Calculations with EAM, run in LAMMPS, provide the maximum zone-centre phonon frequency without LO shift and Debye temperature of the 11 crystals of space group Pmm2 listed below.

| crystal | max. phonon at Γ, no LO shift (cm⁻¹) | elastic Debye temperature (K) |
|---|---|---|
| FeCo2Ni | 307.52 | 382.0 |
| Cu4AuPd3 | 224.02 | 248.1 |
| CoCu5AgPt | 263.12 | 265.9 |
| Fe2Ni4PdPt | 286.83 | 320.4 |
| FeNiCuPd | 266.91 | 303.8 |
| Fe2Co2Ni3Pd | 290.53 | 360.7 |
| Fe3Ni4Pd2Pt3 | 277.29 | 289.8 |
| Co6NiPd | 307.46 | 376.3 |
| CoNi2Pd | 277.97 | 341.6 |
| FeCo2Pt | 303.45 | 273.6 |
| FeCo2Pd | 280.16 | 325.3 |

The Debye temperature ranges from 248.1 K for Cu4AuPd3 to 382.0 K for FeCo2Ni. A higher Debye temperature is usually accompanied by a higher maximum zone-centre phonon frequency without LO shift in this table. An exception is CoNi2Pd compared with FeCo2Pt. Its Debye temperature is higher: 341.6 K versus 273.6 K. Its maximum zone-centre phonon frequency without LO shift is lower: 277.97 cm⁻¹ versus 303.45 cm⁻¹.